### Table of minimum direct gap and lattice parameter a for crystals with the fluorite structure

This data set lists the minimum direct gap and lattice parameter a of 7 crystals with the fluorite structure. All values were calculated with revPBE in GPAW 26.7.0.

| crystal | minimum direct gap (eV) | a (Å) |
|---|---|---|
| BaF2 | 6.8 | 6.3510 |
| SrF2 | 6.9 | 5.9389 |
| CaF2 | 7.4 | 5.5855 |
| CeO2 | 1.9 | 5.5002 |
| ZrO2 | 3.8 | 5.1260 |
| HfO2 | 3.8 | 5.1202 |
| TiO2 | 1.8 | 4.8630 |

Crystals with a larger lattice parameter a generally also have a larger minimum direct gap, although the pattern is not without exceptions. The trend does not hold for BaF2 and CaF2. Although BaF2 has the larger lattice parameter a of the two (6.3510 Å versus 5.5855 Å), its minimum direct gap of 6.8 eV is smaller than that of CaF2 (7.4 eV). Taking only the 4 crystals that contain oxygen, the mean minimum direct gap comes to 2.8 eV. The other crystals give a mean of 7.0 eV.